For 12 crystals that contain oxygen, the table gives the isotopically pure lattice thermal conductivity at 300 K, Poisson's ratio and elastic constant C44 as calculated with PET-MAD-S 1.6 in UPET 0.3.1.

\begin{tabular}{lrrr}
\hline
crystal & lattice thermal conductivity at 300 K, single isotopes (W/(m K)) & Poisson's ratio & C44 (GPa) \\
\hline
Cu2O (Pn-3m) & 4.5 & 0.46 & 7 \\
In2CdO4 (spinel) & 12.8 & 0.36 & 61 \\
Ba2AuClO2 (R-3m) & 2.6 & 0.36 & 10 \\
HfGe2SnO8 (I-4) & 6.1 & 0.33 & 58 \\
ZrO2 (P4\_2/nmc) & 4.9 & 0.33 & 25 \\
MgO (wurtzite) & 103.9 & 0.33 & 63 \\
MgO (zinc blende) & 124.9 & 0.32 & 88 \\
ZrHfGe2O8 (I-4) & 10.4 & 0.31 & 80 \\
SnO2 (rutile) & 45.5 & 0.29 & 99 \\
MgSiO3 (R-3c) & 9.0 & 0.27 & 46 \\
Al2O3 (R-3c) & 32.0 & 0.23 & 141 \\
GeO2 (P3\_121) & 6.7 & 0.22 & 35 \\
\hline
\end{tabular}

Crystals with a higher isotopically pure lattice thermal conductivity at 300 K mostly have a higher elastic constant C44 as well. MgO (wurtzite) and Al2O3 break the tendency. The isotopically pure lattice thermal conductivity at 300 K is higher for MgO (wurtzite) (103.9 W/(m K), against 32.0 W/(m K)), while the elastic constant C44 is lower for MgO (wurtzite) (63 GPa, against 141 GPa). The isotopically pure lattice thermal conductivity at 300 K is highest for MgO (zinc blende) and lowest for Ba2AuClO2: 124.9 W/(m K) against 2.6 W/(m K).